### Computed maximum atomic spin moment, distance to the site's neighbours and gap between filled and empty levels for a set of point defects in crystals that contain nitrogen

For 8 point defects in crystals that contain nitrogen we collect here the maximum atomic spin moment, distance to the site's neighbours and gap between filled and empty levels, obtained from calculations with HISS in the unnamed plane-wave code.

```
crystal    crystal structure                      defect  max. spin moment of an atom (μB)  mean distance to neighbours (Å)  gap between filled and empty levels (eV)
Mg3BN3                P4/mmm   C-doped, cell of 56 atoms                             0.499                             2.18                                      0.00
AlN                 wurtzite  Li-doped, cell of 72 atoms                             0.627                             2.06                                      0.00
AlGaPN                Pmn2_1                    12.5% Mn                             3.869                             2.02                                      0.52
Mg2InPN4              Pmn2_1  Ge-doped, cell of 64 atoms                             0.121                             1.87                                      1.23
CuCSN                    R3m                    6.25% Cd                             0.214                             2.33                                      1.44
Mg2InSbN4             Pmn2_1  Na-doped, cell of 64 atoms                             0.732                             2.30                                      2.16
Si2N2O                Cmc2_1  Co-doped, cell of 40 atoms                             3.009                             1.85                                      2.36
Si3N4                 P6_3/m  Rh-doped, cell of 42 atoms                             0.465                             1.93                                      2.40
```

Of the crystals in the table, AlGaPN with 12.5% Mn has the largest maximum atomic spin moment, at 3.869 μB, and Ge-doped Mg2InPN4 the smallest, at 0.121 μB. The distance to the site's neighbours does not follow the maximum atomic spin moment in any recognisable way across this set.